The table lists the estimated Vickers hardness and entropy at 298 K of 14 crystals that contain boron, all calculated with PET-OMAD-S in UPET 0.3.1.

```
crystal  structure  estimated Vickers hardness (GPa)  entropy at 298 K (J/(K·mol of atoms))
AlB2N3        P3m1                              29.4                                      6
B4AsN3       P-43m                              31.1                                      8
B2PN            Cm                              26.9                                      8
BP        wurtzite                              20.8                                     11
AlB3P4       P-43m                              13.2                                     14
InB3P4       P-43m                              10.7                                     17
Al2BP3        Imm2                               8.6                                     18
B3SbAs2      I-4m2                              13.4                                     18
AlGaBP3       P3m1                               8.2                                     20
B6Sb5As         Cm                              10.8                                     21
AlBAs2       P-4m2                               7.9                                     23
InB3As4      P-43m                               8.1                                     23
Al2BAs3       P3m1                               6.5                                     25
In3BP4       P-43m                               6.0                                     27
```

Of all entries, In3BP4 shows the highest entropy at 298 K (27 J/(K·mol of atoms)), while AlB2N3 shows the lowest entropy at 298 K (6 J/(K·mol of atoms)). On the whole, the crystals with the higher entropy at 298 K have the lower estimated Vickers hardness. Compare B6Sb5As and Al2BP3. The entropy at 298 K of B6Sb5As is higher, 21 J/(K·mol of atoms) against 18 J/(K·mol of atoms), but its estimated Vickers hardness is higher: 10.8 GPa against 8.6 GPa. The 3 crystals that contain nitrogen have a mean entropy at 298 K of 7 J/(K·mol of atoms), while the others average 20 J/(K·mol of atoms).